# Values of Fermi velocity and mean nearest-neighbour distance in a set of crystals of space group Amm2

The table lists the Fermi velocity and mean nearest-neighbour distance of 6 crystals of space group Amm2, calculated with PBEsol in VASP.

| crystal | mean Fermi velocity (×10⁵ m/s) | mean nearest-neighbour distance (Å) |
|---|---|---|
| Ca2GaPb | 4.4 | 3.011 |
| SrZrSi2 | 4.0 | 2.665 |
| Gd2SiGe | 3.3 | 2.759 |
| ScNbPt2 | 3.2 | 2.691 |
| FeNiB2 | 3.0 | 1.951 |
| CoAgB2 | 2.9 | 1.918 |

A higher Fermi velocity mostly goes with a larger mean nearest-neighbour distance, though not in every case. The trend does not hold for SrZrSi2 and Gd2SiGe, among others: SrZrSi2 has the higher Fermi velocity of the two (4.0 ×10⁵ m/s against 3.3 ×10⁵ m/s) but a smaller mean nearest-neighbour distance (2.665 Å against 2.759 Å). Of all entries, Ca2GaPb has the largest mean nearest-neighbour distance, at 3.011 Å, and CoAgB2 the smallest mean nearest-neighbour distance, at 1.918 Å.